The minimum direct gap, electron affinity and ionisation energy in this table rest on calculations with LDA in CP2K and cover 10 films with (110) faces. A separate method, PBEsol, supplies the relaxed crystal structures used here.

| crystal | crystal structure | film | minimum direct gap (eV) | electron affinity (eV) | ionisation energy (eV) |
|---|---|---|---|---|---|
| NaBS2(110) | P2_1/c | 8.5 Å | 2.0 | 3.194 | 5.185 |
| LaSO(110) | Cmce | 5.4 Å | 2.0 | 2.074 | 4.007 |
| Cs2InAgF6(110) | Fm-3m | 9.6 Å | 1.9 | 4.425 | 6.331 |
| GaAlN2(110) | – | 8 Å, Al at the surface | 1.6 | 3.822 | 4.626 |
| NaC(110) | I4_1/acd | 11.9 Å | 3.2 | 1.951 | 5.133 |
| Si(110) | C2/m | 10.2 Å, H-capped | 1.7 | 3.452 | 4.830 |
| GaP(110) | zinc blende | 15.4 Å | 1.6 | 4.434 | 5.411 |
| InCuSe2(110) | I-42d | 12.2 Å | 0.4 | 4.704 | 5.104 |
| InAlN2(110) | I-42d | 8.3 Å | 1.0 | 4.647 | 5.561 |
| SiGe(110) | zinc blende | 15.7 Å, H-capped | 0.9 | 3.395 | 4.264 |

The minimum direct gap ranges from 0.4 eV for InCuSe2(110) to 3.2 eV for NaC(110). The table shows a tendency for the electron affinity to be smaller when the minimum direct gap is larger. Against the trend, the electron affinity of Cs2InAgF6(110) is larger than that of SiGe(110), 4.425 eV against 3.395 eV, although its minimum direct gap is larger, 1.9 eV against 0.9 eV. Among the crystals that contain indium, 3 in number, the minimum direct gap averages 1.1 eV. Among the rest it averages 1.9 eV.